The table below holds the gap between filled and empty levels and outward shift of the neighbours of 8 point defects in crystals that contain hydrogen, obtained from PBE calculations performed in VASP.

```
crystal    crystal structure                                      defect  gap between filled and empty levels (eV)  mean outward shift of neighbours (Å)
NaLiSiH6               F-43m                 H vacancy, cell of 35 atoms                                       0.0                                −0.055
ZnSiH6                  Imma                Zn vacancy, cell of 31 atoms                                       0.0                                 0.139
K2HCl                   R-3m                 K vacancy, cell of 27 atoms                                       0.0                                 0.256
Na3VH6O7                  R3   O vacancy (4-fold site), cell of 33 atoms                                       0.9                                 0.259
CrInH2O4                  Pm         Cr-on-In antisite, cell of 32 atoms                                       1.1                                −0.125
CsRbH2                  R-3m         Rb-on-Cs antisite, cell of 28 atoms                                       2.6                                −0.092
LiH2N                    I-4  Li vacancy (4-fold site), cell of 31 atoms                                       0.0                                 0.138
MgH4Cl2O2               C2/m                 O vacancy, cell of 35 atoms                                       5.4                                −0.635
```

Crystals with a larger gap between filled and empty levels tend to have a smaller outward shift of the neighbours. The O vacancy in Na3VH6O7 departs from this trend: its gap between filled and empty levels of 0.9 eV exceeds the 0.0 eV of the H vacancy in NaLiSiH6, yet its outward shift of the neighbours of 0.259 Å is larger than the −0.055 Å of the H vacancy in NaLiSiH6. For the 3 crystals that contain oxygen, the gap between filled and empty levels averages 2.5 eV, compared with 0.5 eV for the rest.